## Calculated band gaps for crystals of space group P6_3/mmc that contain gold

Calculated values only: band gaps of 6 crystals of space group P6_3/mmc that contain gold, obtained with GPAW at the rSCAN level. Relaxation of the structures was done separately, with r2SCAN, before the runs listed here. The mean atomic mass is not a calculated result. It follows directly from the formula.

```
crystal,mean atomic mass (u),band gap (eV)
GaAuO2,74.7,0.235
MgAlAu2,111.3,0.000
MgGaAu2,122.0,0.000
Cs3AuS,125.6,2.002
Cs3AuSe,134.9,2.027
Cs3AuTe,144.7,2.243
```

The band gap climbs steadily down the group in Cs3AuS 2.002 eV, Cs3AuSe 2.027 eV, Cs3AuTe 2.243 eV. Sorting by band gap puts the crystals roughly, but not strictly, in order of rising mean atomic mass.

Not every pair fits. GaAuO2 has 0.235 eV for the band gap and MgGaAu2 has 0.000 eV, but the mean atomic mass of GaAuO2 (74.7 u) is lower than that of MgGaAu2 (122.0 u). Splitting the table, the 3 crystals that contain caesium give a mean band gap of 2.091 eV, and the remaining ones 0.078 eV.